**Calculated change in volume per atom and distance to the site's neighbours of point defects in crystals that contain niobium**

This table presents the change in volume per atom and distance to the site's neighbours of 12 point defects in crystals that contain niobium. The values were computed with PET-OMat-S using UPET.

```
crystal     crystal structure                                           defect  change in volume (%)  mean distance to neighbours (Å)
NbAs2                    C2/m                                         4.17% Si                −0.267                            2.654
TaNbAs2                  Imm2  20% Ti, +0.5% biaxial strain in the (001) plane                −0.058                            2.606
ZrNbN2                   Pmma                                          6.25% O                 0.175                            2.312
TiNbSbO6                  P-1                                          4.17% N                 0.488                            2.026
NbC                 rock salt                        B-doped, cell of 32 atoms                 0.540                            2.272
TiTaNb2C4                P2/m                       Hf-doped, cell of 32 atoms                 0.659                            2.255
Li3NbS4                 P-43m                       Se-doped, cell of 32 atoms                 0.794                            2.613
Nb2W3C2N3                P3m1                                           25% Hf                 0.821                            2.369
ZrTa2Nb3N6               Amm2                                          16.7% O                 0.860                            2.295
TaNb3AsP3                  C2                                         16.7% Se                 1.251                            2.657
ZrTi2NbSi4                 Pm                                           25% Ge                 2.079                            2.671
TiNbPb2O6              P4/mmm                                          8.33% N                 3.286                            1.974
```

The change in volume per atom is largest for TiNbPb2O6 with 8.33% N, with 3.286 %, and smallest for NbAs2 with 4.17% Si, with −0.267 %. In these data the distance to the site's neighbours shows no consistent dependence on the change in volume per atom. The 4 crystals that contain titanium have a mean change in volume per atom of 1.628 %, compared with 0.514 % for the others.